### Computed Young's modulus and volume per atom across crystals that contain zirconium

The table below lists the Young's modulus and volume per atom of 15 crystals that contain zirconium. All values were calculated with PBEsol in VASP.

```
crystal       structure  Young's modulus (GPa)  volume per atom (Å³)
ZrPd3        Cu3Au type                 234.68                 15.63
ZrWSi              Ima2                 269.59                 16.33
Sr2ZrSnO6        P4/mmm                 234.53                 13.76
BaZr2PbO6          Pmm2                 185.42                 14.61
Zr2HfO6          I4/mmm                 299.52                 10.74
Zr2HfCN2          P-3m1                 429.18                 11.99
ZrAlC2             R-3m                 222.72                 11.31
ZrS           NiAs type                 228.36                 17.12
Zr2TaNbN4         P-6m2                 436.29                 11.05
ZrTiC               R3m                 199.81                 14.75
ZrZn2In          P4/mmm                 161.33                 17.70
ZrTi2C             Cmmm                 169.16                 15.44
ZrNiSn     half-Heusler                 199.86                 18.64
ZrHfTi2N4          Pmmm                 443.80                 10.58
ZrSnO4             Cmmm                 237.01                 12.53
```

By and large, the Young's modulus and the volume per atom move in opposite directions here: where the Young's modulus is higher, the volume per atom is usually smaller. Compare ZrWSi with ZrAlC2. The Young's modulus is 269.59 GPa for ZrWSi and 222.72 GPa for ZrAlC2, so ZrWSi has the higher Young's modulus. Even so, its volume per atom is larger: 16.33 Å³ against 11.31 Å³. ZrTiC and ZrNiSn have nearly the same Young's modulus (199.81 GPa and 199.86 GPa), but their volumes per atom differ clearly: 14.75 Å³ against 18.64 Å³. The 3 crystals that contain hafnium have a mean volume per atom of 11.10 Å³. The others average 14.91 Å³. The volume per atom spans a range from 10.58 Å³ for ZrHfTi2N4 up to 18.64 Å³ for ZrNiSn, which mark the smallest and largest values in the set.